# Density of states near the Fermi level and work function of films that contain zirconium

The table below lists the density of states near the Fermi level and work function of 14 films that contain zirconium. All values were calculated with PBE in SIESTA 5.4.2. For the relaxation of the crystal structures, which was done before these calculations, PBEsol had been used.

| crystal | crystal structure | film | DOS within 0.2 eV of the Fermi level (states/eV per atom) | work function (eV) |
|---|---|---|---|---|
| ZrRu(110) | CsCl type | 9.1 Å | 0.75 | 3.816 |
| Zr2Al(11-20) | P6_3/mmc | 7.3 Å | 1.28 | 3.755 |
| ZrMoP2(11-20) | P-6m2 | 8.2 Å | 0.65 | 3.663 |
| ZrRuAs(10-10) | P-62m | 11.4 Å | 0.67 | 3.252 |
| Zr2NbN3(10-10) | P-3m1 | 5.5 Å | 0.62 | 3.170 |
| ZrNi(010) | Cmcm | 9.9 Å | 0.87 | 3.081 |
| ZrHfCu(100) | I4mm | 4.7 Å | 1.31 | 2.962 |
| Zr4CN3(010) | C2/m | 4.9 Å | 0.43 | 2.737 |
| ZrWN2(11-20) | P-6m2 | 3.6 Å | 0.53 | 2.679 |
| Zr2AlC(11-20) | P6_3/mmc | 6.6 Å | 0.65 | 2.424 |
| ZrHfCN(110) | P4/mmm | 4.6 Å | 0.32 | 2.308 |
| ZrTi2N3(110) | I4/mmm | 4.4 Å | 0.40 | 1.959 |
| Zr2HfN3(110) | I4/mmm | 6.8 Å | 0.31 | 1.925 |
| ZrHfTiN3(010) | Imm2 | 4.4 Å | 0.49 | 1.920 |

The density of states near the Fermi level ranges from 0.31 states/eV per atom for Zr2HfN3(110) to 1.31 states/eV per atom for ZrHfCu(100). In general, the work function tends to be larger where the density of states near the Fermi level is higher. This is a tendency, not a strict rule. Not all crystals follow the trend, as ZrHfCu(100) and ZrMoP2(11-20) show. The density of states near the Fermi level is higher for ZrHfCu(100) (1.31 states/eV per atom versus 0.65 states/eV per atom), but the work function of ZrHfCu(100), 2.962 eV, is smaller than that of ZrMoP2(11-20), 3.663 eV. A second case of this kind is given by ZrHfTiN3(010) and ZrHfCN(110). The density of states near the Fermi level is 0.49 states/eV per atom for ZrHfTiN3(010) and 0.32 states/eV per atom for ZrHfCN(110), so it is higher for ZrHfTiN3(010). The work function, however, is 1.920 eV for ZrHfTiN3(010) and 2.308 eV for ZrHfCN(110), which means that it is smaller for ZrHfTiN3(010). A mean density of states near the Fermi level of 0.44 states/eV per atom is found for the 7 crystals that contain nitrogen, and one of 0.88 states/eV per atom for all the others.